Results for crystals that contain indium: band gaps

We consider 16 crystals that contain indium. Their band gaps were computed in VASP 6.6.1 at the HSE06 level and are listed below. Each structure had first been relaxed with a different method, PBEsol. The mean atomic mass depends only on the formula. It is therefore not an outcome of the calculations.

| crystal | structure | mean atomic mass (u) | band gap (eV) |
|---|---|---|---|
| YInSi2O7 | C2 | 33.81 | 5.50 |
| Al2GaInN4 | P3m1 | 36.82 | 2.35 |
| AlInO3 | R3 | 37.96 | 4.07 |
| Sc3AlIn2N6 | Cm | 39.63 | 1.79 |
| Al2GaInP4 | R3m | 45.30 | 1.86 |
| ScInPN | R3m | 51.19 | 0.93 |
| SrLaInO4 | I4mm | 57.91 | 4.37 |
| GaInAsP | I2_12_12_1 | 72.61 | 1.29 |
| CaInAs | R3m | 76.61 | 0.00 |
| AlGa2InSb2AsP | Cm | 78.83 | 1.25 |
| In5As2P3 | I-4m2 | 81.69 | 1.01 |
| In2AgAuS4 | P222_1 | 82.84 | 0.80 |
| AlIn3SbAs3 | Pmm2 | 89.75 | 0.80 |
| AlGaIn2Sb3As | Amm2 | 95.82 | 0.80 |
| AlGa3In2Sb6 | P31m | 99.70 | 0.42 |
| InTlTe2 | I4/mcm | 143.60 | 0.67 |

The band gap reaches its maximum for YInSi2O7 and its minimum for CaInAs. The two values are 5.50 eV and 0.00 eV. On the whole, the band gap is smaller where the mean atomic mass is higher. This is a tendency, not a law.

Not every pair follows this. AlIn3SbAs3 has a mean atomic mass of 89.75 u, and CaInAs one of 76.61 u. The band gap of AlIn3SbAs3 is larger, however, at 0.80 eV compared with 0.00 eV. Another exception appears when SrLaInO4 is compared with Sc3AlIn2N6. SrLaInO4 has a higher mean atomic mass (57.91 u against 39.63 u). Its band gap is still larger (4.37 eV against 1.79 eV). Consider the 3 crystals that contain oxygen. Their mean band gap is 4.65 eV. The remaining crystals average 1.07 eV.